Here you will find 15 point defects in crystals that contain gallium, each with its maximum gap near the Fermi level, change in volume per atom and distance to the site's neighbours. None of these values are measured. They come from r2SCAN calculations run in the unnamed code.

| crystal | crystal structure | defect | max. gap near the Fermi level (eV) | change in volume (%) | mean distance to neighbours (Å) |
|---|---|---|---|---|---|
| GaAlN2 | Cm | Ge-doped, cell of 36 atoms | 3.251 | 1.09 | 1.9052 |
| AlGaB4N6 | Cm | Sn-doped, cell of 72 atoms | 2.880 | 1.87 | 2.0076 |
| Ga3InN4 | P6_3mc | Zn-doped, cell of 32 atoms | 1.361 | 0.28 | 2.0158 |
| YGaO3 | Pnma | Cd-doped, cell of 40 atoms | 3.973 | 2.78 | 2.1684 |
| GaInO3 | P6_3/mmc | 16.7% Pb | 1.066 | 2.10 | 2.3364 |
| Ga2AsP | P-4m2 | Si-doped, cell of 32 atoms | 1.419 | -0.23 | 2.3721 |
| AlGaInP3 | P3m1 | Zn-doped, cell of 24 atoms | 1.577 | -0.56 | 2.3829 |
| Al7GaAs8 | P-4m2 | Si-doped, cell of 32 atoms | 1.692 | -0.45 | 2.4036 |
| Ga7SbAs3P3 | Imm2 | S-doped, cell of 28 atoms | 0.782 | 0.18 | 2.4588 |
| Ga5In2P7 | Imm2 | 20% Hg | 0.833 | 2.84 | 2.5207 |
| GaCd2CuS4 | I-42m | Ag-doped, cell of 40 atoms | 0.993 | 1.44 | 2.5531 |
| GaCdSbSe | R3m | S-doped, cell of 52 atoms | 0.498 | -0.56 | 2.5549 |
| GaP | wurtzite | 12.5% Se | 0.324 | 3.54 | 2.5711 |
| Ga4Sb2AsP | Pm | Se-doped, cell of 32 atoms | 0.309 | 1.68 | 2.5892 |
| Al2Ga5Sb7 | Imm2 | Si-doped, cell of 28 atoms | 0.494 | 0.59 | 2.6413 |

- As a rule, the maximum gap near the Fermi level is smaller where the distance to the site's neighbours is larger. This is a tendency, not a strict law.
- Si-doped Al7GaAs8 and Zn-doped Ga3InN4 go against this tendency. Si-doped Al7GaAs8 has the larger distance to the site's neighbours of the two (2.4036 Å against 2.0158 Å), yet its maximum gap near the Fermi level (1.692 eV) is larger than that of Zn-doped Ga3InN4 (1.361 eV).
- On average, the maximum gap near the Fermi level is 2.497 eV for the 3 crystals that contain nitrogen, and 1.163 eV for the rest.